Consider 13 cobalt-doped crystals. For each of them, substitution energy and distance to the site's neighbours were calculated with SevenNet-0, using SevenNet, and the results are collected in the table.

```
crystal,crystal structure,defect,substitution energy (eV),mean distance to neighbours (Å)
Si2Ge,P-3m1,"Co-doped, −1.2% biaxial strain in the (0001) plane, cell of 54 atoms",0.580,2.2062
Lu2AgIrBi2,R3m,"Co-doped, cell of 24 atoms",0.746,2.8118
Hf2Cu,I4/mmm,"Co-doped, −0.8% biaxial strain in the (001) plane, cell of 27 atoms",-0.161,2.9153
Ru,hcp,"Co-doped, cell of 36 atoms",0.533,2.6628
Os,hcp,"Co-doped, cell of 36 atoms",0.556,2.7287
Li3Al2Pd3,Pmm2,"Co-doped, cell of 32 atoms",1.349,2.6748
Sc2GaInN4,I4/mmm,"Co-doped, cell of 32 atoms",1.556,2.2365
Cu,fcc,"Co-doped, cell of 27 atoms",0.732,2.5427
NiPtSiGe,Pm,"Co-doped, cell of 32 atoms",0.532,2.5559
In3Pd2,P-3m1,"Co-doped, cell of 30 atoms",1.407,2.8758
NiSi2,I4/mmm,"Co-doped, −0.75% biaxial strain in the (001) plane, cell of 24 atoms",-0.422,2.3136
ZnS,P6_3mc,"Co-doped, cell of 32 atoms",1.635,2.3238
ZrV2,cubic Laves,"Co-doped, cell of 24 atoms",-1.168,2.5730
```

The substitution energy ranges from -1.168 eV for Co-doped ZrV2 up to 1.635 eV for Co-doped ZnS. If the crystals are sorted by distance to the site's neighbours, the substitution energy column does not follow in any clear way. Both Co-doped NiSi2 and Co-doped ZnS have close values of distance to the site's neighbours (2.3136 Å and 2.3238 Å), yet Co-doped NiSi2 has a substitution energy of -0.422 eV and Co-doped ZnS one of 1.635 eV.

The defects are neutral, and their energies are for atoms exchanged with the pure elements.